**Results for crystals that contain gadolinium: formation energy, density, maximum atomic spin moment and effective hole mass**

The following table gives calculated values for 7 crystals that contain gadolinium: the formation energy, density, maximum atomic spin moment and effective hole mass, obtained with PBE in VASP.

```
crystal	formation energy (eV/atom)	density (g/cm³)	max. spin moment of an atom (μB)	hole mass (mₑ)
LaGdCu2O4 (C2/m)	-2.3417	5.82	6.8	1.77
GdScO3 (Pnma)	-3.5161	6.49	6.8	1.05
GdScO3 (P3m1)	-3.4009	6.39	6.8	0.98
GdYAl2O6 (R32)	-3.2907	6.28	6.8	0.95
GdLuO3 (P3m1)	-3.5218	9.29	6.8	0.90
KGdSeO (R3m)	-2.1117	5.29	6.8	0.47
LaGd3S6 (P3m1)	-2.0324	5.37	6.8	0.41
```

As a tendency, a higher formation energy goes with a lower density. A few crystals may depart from it. Not every pair follows the tendency. LaGd3S6 has the higher formation energy (-2.0324 eV/atom, compared with -2.1117 eV/atom for KGdSeO), yet its density is higher (5.37 g/cm³, compared with 5.29 g/cm³). GdScO3 (Pnma) and GdLuO3 almost share a formation energy (-3.5161 eV/atom, -3.5218 eV/atom), while their density values, 6.49 g/cm³ and 9.29 g/cm³, lie clearly apart.